## Density of states near the Fermi level and formation energy for crystals of three elements

Set: 15 crystals of three elements. Quantities: density of states near the Fermi level and formation energy. Source: PBEsol calculations in VASP 6.6.1. The mean atomic mass is not a calculated result. It follows from the formula.

| crystal | structure | mean atomic mass (u) | DOS within 0.2 eV of the Fermi level (states/eV per atom) | formation energy (eV/atom) |
|---|---|---|---|---|
| PtWSi | half-Heusler | 135.67 | 1.2 | 0.27 |
| ZrNbMo2 | P2/m | 94.01 | 1.1 | 0.03 |
| Fe5Co3Ni2 | P4/mmm | 57.34 | 1.0 | 0.02 |
| CaYMg4 | F-43m | 37.70 | 0.7 | -0.09 |
| NbTeO | Pmn2_1 | 78.83 | 0.6 | -1.33 |
| InW6Sn | Pm-3 | 167.07 | 0.5 | 0.35 |
| LaPd2Si2 | I4/mmm | 81.58 | 0.5 | -0.99 |
| Ni2SbAs | P-6m2 | 78.52 | 0.5 | -0.30 |
| MnAlCu2 | Heusler | 52.25 | 0.3 | -0.11 |
| NaAg4As2 | R-3m | 86.33 | 0.3 | -0.05 |
| Mg2CdCu | Heusler | 56.14 | 0.3 | -0.06 |
| MgAuBi | P4/nmm | 143.42 | 0.2 | -0.24 |
| AlSb2P3 | P3m1 | 60.57 | 0.2 | 0.06 |
| Zn3AsP | Cmme | 60.41 | 0.2 | 0.04 |
| LuAuSn | half-Heusler | 163.55 | 0.1 | -0.84 |

No clear trend links the formation energy to the density of states near the Fermi level here. Top of the range in formation energy: InW6Sn, 0.35 eV/atom. Bottom: NbTeO, -1.33 eV/atom.